The table below gives the elastic constant C13, Poisson's ratio and elastic constant C11 of 11 crystals of space group P-6m2 that contain oxygen. All values come from MACE-MPA-0 calculations carried out in MACE 0.3.16.

```
crystal	C13 (GPa)	Poisson's ratio	C11 (GPa)
Sc2AlGaO6	125.56	0.28	291
GaInBi2O6	113.11	0.35	175
Sc2ZnGeO6	105.68	0.36	210
ScAlIn2O6	99.75	0.31	248
CaZnO2	62.46	0.35	136
ZnIn2SiO6	60.01	0.34	195
In2CdGeO6	44.71	0.35	188
Al2InCuO4	42.73	0.28	271
Na2CdSnO4	31.23	0.34	113
Li2SnPbO4	30.13	0.39	97
Y2Te2O	21.89	0.44	61
```

A higher elastic constant C11 tends to go with a lower Poisson's ratio in this table. One exception concerns Sc2ZnGeO6 and Na2CdSnO4: Sc2ZnGeO6 has the higher elastic constant C11, 210 GPa compared with 113 GPa, but its Poisson's ratio, 0.36, is higher than the 0.34 of Na2CdSnO4. A mean Poisson's ratio of 0.29 characterizes the 3 crystals that contain aluminium, compared with 0.36 for the others.